**Crystals of space group R-3 that contain oxygen: volume per atom, band gap and effective electron mass**

For 16 crystals of space group R-3 that contain oxygen, the volume per atom, band gap and effective electron mass given here were computed at the PBEsol level using VASP.

| crystal | volume per atom (Å³) | band gap (eV) | electron mass (mₑ) |
|---|---|---|---|
| La4Zr2SiO12 | 12.5 | 4.2 | 2.31 |
| VAuO3 | 11.8 | 0.4 | 2.04 |
| MgHfB2O6 | 9.7 | 4.9 | 1.88 |
| Mn3WO6 | 11.6 | 0.3 | 1.68 |
| Ba3WO6 | 18.1 | 3.0 | 1.01 |
| Sc2TeO6 | 14.6 | 2.8 | 0.82 |
| WTeO6 | 12.3 | 1.9 | 0.66 |
| Li2TaSbO6 | 10.5 | 3.0 | 0.64 |
| Sr2ScBiO6 | 13.8 | 2.1 | 0.64 |
| Li8SnO6 | 8.8 | 4.0 | 0.61 |
| GePbB2O6 | 11.0 | 3.7 | 0.57 |
| ZrCu2WO6 | 11.2 | 0.5 | 0.53 |
| ZrCdO3 | 13.2 | 3.1 | 0.51 |
| HfAg2MoO6 | 12.0 | 0.9 | 0.47 |
| Lu3AlO6 | 12.3 | 4.2 | 0.39 |
| SiSnPb2O6 | 11.7 | 1.4 | 0.33 |

The largest effective electron mass in the table belongs to La4Zr2SiO12 (2.31 mₑ), and the smallest to SiSnPb2O6 (0.33 mₑ). Within this table, knowing the effective electron mass of a crystal gives little indication of its volume per atom.

Band gaps calculated with PBEsol are usually smaller than measured ones.